# Calculated density and volume per atom, crystals of space group C2 that contain sulfur

For 14 crystals of space group C2 that contain sulfur, the density and volume per atom were calculated with PBE in VASP 6.6.1 and collected in the table below. The mean atomic mass in the table was not a result of the calculations but followed from the formula.

```
crystal	density (g/cm³)	volume per atom (Å³)	mean atomic mass (u)
Cd2HgS3	6	24.06	86.93
Cd4SeS3	5	27.05	78.10
Zn4Se3S	5	22.75	66.31
SeS	3	29.05	55.52
Cd2S5	4	25.54	55.02
Zn4S3O	4	17.95	46.71
Zn3S5	4	20.38	44.55
BeCdS4	3	20.82	41.61
ZnS4	3	22.07	38.72
Be3CdS4	3	16.92	33.46
Mg3ZnS4	3	17.58	33.32
Mg5NiS6	3	17.19	31.05
Be2S5	2	17.33	25.47
Be2S3	2	16.01	22.84
```

The largest volume per atom in the table belonged to SeS (29.05 Å³), the smallest to Be2S3 (16.01 Å³). In most pairs of crystals, the one with the higher mean atomic mass also had the larger volume per atom. An example that did not follow was Cd2HgS3 against SeS. The mean atomic mass was 86.93 u for Cd2HgS3 and 55.52 u for SeS, yet the volume per atom of Cd2HgS3 (24.06 Å³) was smaller than that of SeS (29.05 Å³). Likewise, Zn4S3O had a higher mean atomic mass than ZnS4, 46.71 u compared with 38.72 u. Its volume per atom, at 17.95 Å³, was nevertheless smaller than the 22.07 Å³ recorded for ZnS4. Of the crystals in the table, 3 contain selenium. Their mean volume per atom was 26.28 Å³, against 19.62 Å³ for the others.